## Maximum atomic spin moment and formation energy across crystals that contain magnesium

This table holds maximum atomic spin moment and formation energy for 8 crystals that contain magnesium, all calculated in VASP 6.6.1 at the PBE+U level.

```
crystal     structure  max. spin moment of an atom (μB)  formation energy (eV/atom)
SrMgCoF6        P-31c                               2.8                      −3.487
CsMgMnF6         Imma                               3.8                      −3.266
Mg2Nb2MnO8       C2/c                               4.6                      −2.949
MgCoAgF6        P-31c                               3.2                      −2.473
MgNiGeO4         Imma                               1.8                      −2.189
Mg2MnAs2O9       I4cm                               2.7                      −2.056
MgZnFe4O8         R3m                               4.3                      −1.931
MgCrFe4O8        Imm2                               4.3                      −1.898
```

Maximum atomic spin moment is largest for Mg2Nb2MnO8, at 4.6 μB, and smallest for MgNiGeO4, at 1.8 μB. No clear link between maximum atomic spin moment and formation energy appears in these data.